For 6 silver vacancies, the maximum atomic spin moment and density of states near the Fermi level given below were obtained from PBEsol calculations performed with VASP 6.6.1.

\begin{tabular}{lrrrr}
\hline
crystal & crystal structure & defect & max. spin moment of an atom (μB) & DOS within 0.4 eV of the Fermi level (states/eV per atom) \\
\hline
Fe3Ag & Cu3Au type & Ag vacancy, cell of 31 atoms & 2.6 & 1.05 \\
TaCr3Ag2S8 & R-3m & Ag vacancy, cell of 27 atoms & 2.8 & 0.35 \\
Co3Ag3Sb2 & P4mm & Ag vacancy (next to 6 Ag, 2 Co and 4 Sb), cell of 31 atoms & 1.7 & 0.92 \\
Al2CoAg & P4/mmm & Ag vacancy, cell of 31 atoms & 0.5 & 0.39 \\
FeAgO2 & R-3m & Ag vacancy, cell of 27 atoms & 1.1 & 0.67 \\
Al3CoAg2 & P3m1 & Ag vacancy (next to 6 Ag, 3 Al and 3 Co), cell of 23 atoms & 1.0 & 0.58 \\
\hline
\end{tabular}

The maximum atomic spin moment ranges from 0.5 μB for the Ag vacancy in Al2CoAg to 2.8 μB for the Ag vacancy in TaCr3Ag2S8. We find no systematic dependence of the density of states near the Fermi level on the maximum atomic spin moment among these crystals.